### Minimum direct gap, effective electron mass and effective hole mass of crystals of three elements

Below are the minimum direct gap, effective electron mass and effective hole mass of 12 crystals of three elements. They come from PBEsol calculations in VASP 6.6.1. Structural relaxation was done separately, with LDA. The mean atomic mass follows directly from the composition. It is not computed.

| crystal | structure | mean atomic mass (u) | minimum direct gap (eV) | electron mass (mₑ) | hole mass (mₑ) |
|---|---|---|---|---|---|
| In4AsP3 | Amm2 | 78.4 | 0.419 | 0.04 | 0.087 |
| Ga4AsP3 | Amm2 | 55.8 | 1.301 | 0.33 | 0.185 |
| Al2SbAs | R3m | 62.7 | 0.564 | 0.11 | 0.207 |
| Al2AsP | R3m | 40.0 | 2.101 | 0.31 | 0.287 |
| Al2GaP3 | P3m1 | 36.1 | 2.131 | 0.33 | 0.292 |
| Al4AsP3 | Amm2 | 34.5 | 1.269 | 0.30 | 0.308 |
| SiSn3C4 | P-43m | 54.0 | 1.754 | 0.46 | 0.497 |
| In4SeS5 | C2 | 69.9 | 0.478 | 0.07 | 0.654 |
| SrAu2Se4 | I4_1/a | 113.9 | 0.499 | 0.63 | 1.159 |
| RbNa5S6 | Amm2 | 32.7 | 1.700 | 0.34 | 1.281 |
| Ge3SnO8 | C2/m | 38.7 | 1.542 | 0.23 | 1.282 |
| SrAu2S4 | I4_1/a | 87.1 | 0.999 | 0.99 | 1.635 |

The largest minimum direct gap in the table belongs to Al2GaP3 (2.131 eV). The smallest minimum direct gap belongs to In4AsP3 (0.419 eV). Mean atomic mass and minimum direct gap mostly run in opposite directions. A higher mean atomic mass usually comes with a smaller minimum direct gap.

Compare SiSn3C4 with Al4AsP3. The mean atomic mass of SiSn3C4 is higher, at 54.0 u against 34.5 u. But its minimum direct gap is larger, at 1.754 eV against 1.269 eV. Al2AsP and RbNa5S6 form another counterexample. The mean atomic mass of Al2AsP is higher (40.0 u against 32.7 u), while its minimum direct gap is larger (2.101 eV against 1.700 eV).